Using Quantum ESPRESSO at the PBEsol level, I obtained the mean nearest-neighbour distance and longitudinal speed of sound of 10 crystals of space group Pm-3m, as listed below. I obtained the mean atomic mass from the formula of each crystal, not from the calculations.

| crystal | mean nearest-neighbour distance (Å) | mean atomic mass (u) | longitudinal speed of sound (km/s) |
|---|---|---|---|
| CsNa3F4 | 2.6203 | 34.73 | 4.2 |
| Rb3KH4 | 2.9241 | 37.44 | 3.2 |
| As | 2.6917 | 74.92 | 4.7 |
| Sc3TlC | 2.4356 | 70.25 | 5.9 |
| Fe3PdN | 2.0555 | 57.59 | 6.4 |
| Cs3KCl4 | 3.3853 | 72.45 | 2.8 |
| Ba3MgS4 | 3.0825 | 70.57 | 4.6 |
| Hg3PbF8 | 2.4248 | 80.08 | 3.5 |
| Ba3SrS4 | 3.1322 | 78.48 | 4.5 |
| Rb4ICl3 | 3.3955 | 71.89 | 2.8 |

The longitudinal speed of sound and the mean nearest-neighbour distance tend to move in opposite directions: where the longitudinal speed of sound is higher, the mean nearest-neighbour distance is mostly smaller. Not every pair follows this. For As the longitudinal speed of sound is 4.7 km/s and for Hg3PbF8 it is 3.5 km/s, so As has the higher longitudinal speed of sound, yet the mean nearest-neighbour distance of As, 2.6917 Å, is larger than that of Hg3PbF8, 2.4248 Å. The same happens for Ba3MgS4 and CsNa3F4. Of the two, Ba3MgS4 has the higher longitudinal speed of sound (4.6 km/s, compared with 4.2 km/s for CsNa3F4), and still its mean nearest-neighbour distance, 3.0825 Å, is larger than the 2.6203 Å I get for CsNa3F4.